The table lists the volume per atom and formation energy of 9 crystals that contain boron, calculated with PBEsol in VASP.

| crystal | structure | volume per atom (Å³) | formation energy (eV/atom) |
|---|---|---|---|
| TaNbB2O8 | Pmma | 8.8 | -2.7737 |
| Ti2VB6 | R-3m | 8.1 | -1.0107 |
| AlIn2BSb2As2 | Amm2 | 25.6 | 0.1109 |
| La2AlBO6 | P4/mmm | 10.0 | -2.9560 |
| Ta2B | I4/mcm | 13.4 | -0.5577 |
| AlB4As5 | R3m | 15.2 | 0.0347 |
| Rb2KTa3B2O12 | Amm2 | 13.3 | -2.7094 |
| AlRe2B2 | Cmmm | 10.6 | -0.2359 |
| LiB | NiAs type | 10.6 | -0.1366 |

La2AlBO6 sits at the bottom of the formation energy range with -2.9560 eV/atom, and AlIn2BSb2As2 at the top with 0.1109 eV/atom. Across the table, a higher formation energy and a larger volume per atom generally occur together. Exceptions exist. One is Ti2VB6, whose formation energy of -1.0107 eV/atom is higher than the -2.9560 eV/atom of La2AlBO6, while its volume per atom of 8.1 Å³ is smaller than the 10.0 Å³ of La2AlBO6. LiB and Ta2B likewise deviate from the trend. With -0.1366 eV/atom, the formation energy of LiB is higher than the -0.5577 eV/atom of Ta2B, but the volume per atom of LiB is smaller: 10.6 Å³ against 13.4 Å³. For the 3 crystals that contain oxygen, the mean formation energy comes to -2.8130 eV/atom. The other crystals average -0.2992 eV/atom.